# Calculated minimum direct gaps across crystals of space group P-1

Calculations with HSE06 in VASP supply the minimum direct gaps of 10 crystals of space group P-1, which the following table sets side by side. The structures come from an earlier relaxation with r2SCAN. Unlike the other columns, the mean atomic mass needs no calculation beyond the formula itself.

```
crystal      mean atomic mass (u)  minimum direct gap (eV)
RuP3                           48                    2.104
ScV2GaO8                       29                    3.579
Zr2HfTiO8                      45                    4.038
La4LuSc3O12                    53                    5.857
ScTaO4                         48                    5.134
V2AlGaO8                       27                    3.317
CsP2H5O8                       20                    7.698
LiGaMo2O8                      33                    5.093
V2GaBiO8                       42                    3.092
V2GaInO8                       35                    3.341
```

We find no obvious pattern linking the mean atomic mass to the minimum direct gap across the table. The minimum direct gap ranges from 2.104 eV for RuP3 up to 7.698 eV for CsP2H5O8.